## Maximum gap near the Fermi level and maximum atomic spin moment of point defects in crystals that contain oxygen

The following table gives calculated values for the maximum gap near the Fermi level and maximum atomic spin moment of 10 point defects in crystals that contain oxygen. All values come from vdW-DF-cx calculations performed in SIESTA. The crystal structures used in these calculations had previously been relaxed with PBE.

| crystal | crystal structure | defect | max. gap near the Fermi level (eV) | max. spin moment of an atom (μB) |
|---|---|---|---|---|
| BiFeO3 | R3c | Mn-doped, cell of 30 atoms | 0.426 | 3.748 |
| Hf2VAlO8 | I-4 | V-on-Hf antisite (site 1 of 2), cell of 24 atoms | 1.277 | 0.823 |
| HfTiSi2O8 | I-4m2 | N-doped, cell of 36 atoms | 1.331 | 0.759 |
| Sc2O3 | C2/m | Sc vacancy (site 1 of 3), cell of 29 atoms | 3.123 | 0.597 |
| Mg2GeSnO6 | R3 | Sn vacancy, cell of 39 atoms | 2.191 | 0.574 |
| NaLuO2 | I4_1/amd | Pb-doped, cell of 32 atoms | 2.238 | 0.426 |
| AlGaO3 | C2/m | 16.7% Pb | 1.343 | 0.223 |
| BaSrO2 | P4/mmm | Cs-doped, cell of 32 atoms | 2.245 | 0.158 |
| Al3GaO6 | R3 | Zn-doped, cell of 40 atoms | 4.097 | 0.104 |
| Cs3ScV2O8 | P-3m1 | Cs vacancy (12-fold site), cell of 27 atoms | 3.073 | 0.098 |

The extremes of the maximum gap near the Fermi level in this set are Zn-doped Al3GaO6, at 4.097 eV, and Mn-doped BiFeO3, at 0.426 eV, the former being the largest and the latter the smallest. As a rule, those crystals whose maximum gap near the Fermi level is larger have a maximum atomic spin moment that is smaller. Not every crystal fits. The Sc vacancy in Sc2O3 has a larger maximum gap near the Fermi level than AlGaO3 with 16.7% Pb (3.123 eV against 1.343 eV), but a larger maximum atomic spin moment (0.597 μB against 0.223 μB).